In the table I have put together the mean nearest-neighbour distance and surface energy of 17 films with (10-10) faces. I calculated every value myself in GPAW at the PBEsol level.

| crystal | crystal structure | film | mean nearest-neighbour distance (Å) | surface energy (J/m²) |
|---|---|---|---|---|
| V2C(10-10) | CdI2 type | 5.0 Å | 1.97 | 3.562 |
| LiGaS2(10-10) | P-3m1 | 15.3 Å | 2.46 | 0.527 |
| GeSn(10-10) | NiAs type | 6.7 Å | 2.85 | 0.558 |
| Nb2CN(10-10) | P-3m1 | 5.2 Å | 2.12 | 2.587 |
| Li3LaBi2(10-10) | P-3m1 | 16.2 Å | 2.87 | 0.901 |
| Co2Cu(10-10) | P-3m1 | 6.4 Å | 2.37 | 2.632 |
| FeCo(10-10) | R-3m | 5.7 Å | 2.39 | 2.785 |
| CoSn(10-10) | P6/mmm | 7.5 Å | 2.52 | 1.466 |
| K2HgAs(10-10) | P6_3/mmc | 4.5 Å | 2.89 | 0.148 |
| CaCdPb(10-10) | P-62m | 13.3 Å | 3.05 | 0.818 |
| Cu(10-10) | hcp | 8.7 Å | 2.49 | 1.682 |
| HfNbC2(10-10) | R-3m | 4.6 Å | 2.08 | 4.130 |
| CdTe(10-10) | wurtzite | 7.9 Å | 2.74 | 0.240 |
| PtPb(10-10) | NiAs type | 3.7 Å | 2.75 | 0.833 |
| MoP(10-10) | NiAs type | 11.1 Å | 2.39 | 1.700 |
| ScInN2(10-10) | R-3m | 4.7 Å | 2.09 | 2.498 |
| TaNb2N3(10-10) | R32 | 4.4 Å | 2.09 | 3.343 |

As far as I can see, the surface energy tends to be lower where the mean nearest-neighbour distance is larger, with some exceptions. An example that breaks the pattern is Li3LaBi2(10-10) compared with LiGaS2(10-10). Its mean nearest-neighbour distance (2.87 Å) is larger than that of LiGaS2(10-10) (2.46 Å), and still its surface energy (0.901 J/m²) is higher than the 0.527 J/m² of LiGaS2(10-10). FeCo(10-10) is another exception: its mean nearest-neighbour distance is larger than that of ScInN2(10-10) (2.39 Å against 2.09 Å), but its surface energy is higher (2.785 J/m² against 2.498 J/m²).